Each of the 15 crystals that contain phosphorus in the table was calculated with MACE-MPA-0 in MACE 0.3.16, and the rows give the resulting elastic constant C12 and maximum zone-centre phonon frequency without LO shift. Calculations of this kind do not show whether all of these crystals can be made, and some of them exist only on paper.

```
crystal,structure,C12 (GPa),"max. phonon at Γ, no LO shift (cm⁻¹)"
CoW4P,P4/mcc,244.0,271.91
Al2PN,R-3m,104.3,340.91
Sc2Hf3PC4,R3m,103.7,624.14
NiP4C3,I-42m,103.2,435.26
CrCoAsP,P3m1,77.6,317.94
YCoCuP2,I-4m2,73.5,286.64
YPbPS,P4/mmm,69.8,204.69
VMnAsP,P3m1,56.4,324.16
Ga3AsP2,P3m1,50.4,358.66
Ga4In4As5P3,P3m1,45.5,336.62
Mg2PbP2,P-4m2,45.0,247.05
Al4Sb2AsP,R3m,44.6,386.25
CaMgZr2P4,P4/mmm,26.1,368.59
Li16Ta2P8O,R-3,24.9,430.17
SrIn2SbP,P6_3mc,22.9,201.25
```

- Of all crystals in the table, CoW4P has the highest elastic constant C12, at 244.0 GPa, and SrIn2SbP the lowest, at 22.9 GPa.
- The maximum zone-centre phonon frequency without LO shift and the elastic constant C12 show no clear relation in this table.
- Averaged over the 3 crystals that contain cobalt, the elastic constant C12 is 131.7 GPa, and over the remaining ones it is 58.1 GPa.